Calculated formation energy and minimum direct gap of crystals of three elements

Below are 12 crystals of three elements with their formation energy and minimum direct gap. We computed them with HSE06, using the unnamed plane-wave code.

```
crystal  structure  formation energy (eV/atom)  minimum direct gap (eV)
ScGaO3      Pmn2_1                      -2.592                    4.777
GaCuSe2       R-3m                      -0.378                    1.456
CaSnF6       Fm-3m                      -3.210                    8.098
HgCdTe2       P3m1                      -0.436                    0.578
NaInS2       I-42d                      -1.001                    3.092
ScNbO4      I4_1/a                      -3.186                    5.322
Sc2TeS2       Immm                      -1.917                    2.195
ZrSnO4          Pc                      -2.595                    4.982
HgZnTe2      I-42d                      -0.446                    0.954
MgHfN2        P3m1                      -1.428                    4.441
BaSr3O4      Pm-3m                      -2.671                    3.915
LuSiO         R-3m                      -2.234                    1.659
```

The formation energy and the minimum direct gap mostly run against each other: a higher formation energy usually means a smaller minimum direct gap. The trend fails for ScGaO3 and BaSr3O4. ScGaO3 has the higher formation energy of the two, -2.592 eV/atom against -2.671 eV/atom. Still, its minimum direct gap is larger, at 4.777 eV against 3.915 eV. GaCuSe2 has the highest formation energy, at -0.378 eV/atom. CaSnF6 has the lowest formation energy, at -3.210 eV/atom. The 5 crystals that contain oxygen have a mean formation energy of -2.656 eV/atom. For the others, the mean is -1.259 eV/atom.